## Calculated mean nearest-neighbour distance, minimum direct gap and density of crystals that contain molybdenum

The table lists mean nearest-neighbour distance, minimum direct gap and density for 11 crystals that contain molybdenum, calculated with LDA in Quantum ESPRESSO.

```
crystal    structure  mean nearest-neighbour distance (Å)  minimum direct gap (eV)  density (g/cm³)
Li2HfMoO6        R-3                                1.921                    2.462              6.2
MoS2        P6_3/mmc                                2.380                    1.765              5.2
MoSeS         P6_3mc                                2.423                    1.655              6.3
MoSe2            R3m                                2.503                    1.605              7.3
MoTeSe        P6_3mc                                2.576                    1.319              7.8
MoTeS         P6_3mc                                2.498                    1.274              7.1
MoSeS          P-6m2                                2.442                    0.973              6.3
WMoTe2Se2      P-6m2                                2.609                    0.819              8.8
WMoSe2S2       P-6m2                                2.447                    0.787              7.7
WMoTe3Se        P3m1                                2.644                    0.767              9.0
WMoO6           Imma                                1.811                    0.173              5.7
```

The density is highest for WMoTe3Se (9.0 g/cm³) and lowest for MoS2 (5.2 g/cm³). On the whole, the density is higher for crystals whose mean nearest-neighbour distance is larger. The tendency fails for MoS2 compared with Li2HfMoO6. Its mean nearest-neighbour distance is larger (2.380 Å against 1.921 Å), but its density is lower (5.2 g/cm³ against 6.2 g/cm³). If the table is split, the 4 crystals that contain tellurium come to a mean density of 8.2 g/cm³, the rest to 6.4 g/cm³.